**Results for crystals that contain potassium: effective electron mass and birefringence**

For 8 crystals that contain potassium, the following table gives the effective electron mass and birefringence as calculated with LDA in VASP 6.6.1.

| crystal | electron mass (mₑ) | birefringence, extraordinary less ordinary index |
|---|---|---|
| CsKH2F4 (I422) | 0.509 | -0.01 |
| KLaO2 (R-3m) | 0.773 | -0.21 |
| Cs3KCl4 (Im-3m) | 0.439 | 0.00 |
| KHF2 (I4/mcm) | 0.551 | -0.02 |
| Cs2KYF6 (Fm-3m) | 0.449 | 0.00 |
| CsKHI (P4mm) | 0.647 | -0.04 |
| CsK3Cl4 (Im-3m) | 0.386 | 0.00 |
| K3NaS2 (Fd-3m) | 0.302 | 0.00 |

KLaO2 has the largest effective electron mass in the table, 0.773 mₑ, and K3NaS2 has the smallest, 0.302 mₑ. Where the birefringence is higher, the effective electron mass is mostly smaller.